## Films with (110) faces: density of states near the Fermi level and work function

The density of states near the Fermi level and work function in the following table were computed in PySCF with PBE, for 14 films with (110) faces. The crystal structures were relaxed beforehand with a different method, PBEsol.

| crystal | crystal structure | film | DOS within 0.2 eV of the Fermi level (states/eV per atom) | work function (eV) |
|---|---|---|---|---|
| IrRu(110) | P4/mmm | 11.4 Å | 1.174 | 5.4 |
| Au(110) | bcc | 4.6 Å | 0.313 | 5.3 |
| Au7Pt2(110) | – | 13 Å, Pt at the surface | 0.592 | 5.2 |
| RuSi(110) | CsCl type | 12.4 Å | 0.279 | 5.1 |
| Ta(110) | – | 14 Å, Ta at the surface | 1.241 | 5.0 |
| W(110) | bcc | 13.5 Å | 0.615 | 4.8 |
| TiOs(110) | CsCl type | 6.5 Å | 0.817 | 4.6 |
| CdAgSb(110) | half-Heusler | 6.9 Å | 0.401 | 4.5 |
| Ta2Au(110) | – | 14 Å, Au at the surface | 1.005 | 4.4 |
| HfW(110) | CsCl type | 14.0 Å | 1.424 | 4.3 |
| Ag2Au7(110) | – | 13 Å, Ag at the surface | 0.270 | 4.2 |
| Ti2HgSn(110) | Pmmm | 4.8 Å | 1.218 | 4.2 |
| NbC(110) | rock salt | 12.6 Å | 0.439 | 3.9 |
| LaSb(110) | rock salt | 11.4 Å | 0.393 | 3.6 |

Comparing the density of states near the Fermi level with the work function, there is no clear relation between them for this set of crystals. HfW(110) has the highest density of states near the Fermi level in the table, 1.424 states/eV per atom, and Ag2Au7(110) the lowest, 0.270 states/eV per atom.